## Point defects in crystals that contain boron: computed distance to the site's neighbours and maximum gap near the Fermi level

Using GPAW at the PBE level, we obtain the distance to the site's neighbours and maximum gap near the Fermi level of 11 point defects in crystals that contain boron, listed in the table.

```
crystal	crystal structure	defect	mean distance to neighbours (Å)	max. gap near the Fermi level (eV)
BN	I-4m2	6.25% Si, −2% biaxial strain in the (001) plane	1.6979	3.69
B6P	R-3m	S-doped, cell of 28 atoms	1.8885	1.21
Na3BP2	P2_1/c	Se-doped, cell of 24 atoms	1.9517	1.27
BAs	wurtzite	S-doped, cell of 36 atoms	2.0260	0.94
BPO4	I-4	Cd-doped, cell of 30 atoms	2.1161	5.08
GaB2As3	Imm2	10% C	2.1197	0.23
CuBS2	I-42d	Cl-doped, cell of 32 atoms	2.1716	0.95
BP	Imm2	Sn-doped, −1.2% biaxial strain in the (110) plane, cell of 32 atoms	2.1734	0.47
Al2BAs3	P3m1	Se-doped, cell of 24 atoms	2.1818	0.53
GaBAs2	P-4m2	10% Si	2.3826	0.36
GaBP2	R3m	14.3% Cd	2.4237	0.30
```

The table shows a tendency for the distance to the site's neighbours to decrease as the maximum gap near the Fermi level increases. Cd-doped BPO4 departs from this tendency. Its maximum gap near the Fermi level is larger than that of S-doped B6P (5.08 eV against 1.21 eV), but its distance to the site's neighbours is larger (2.1161 Å against 1.8885 Å).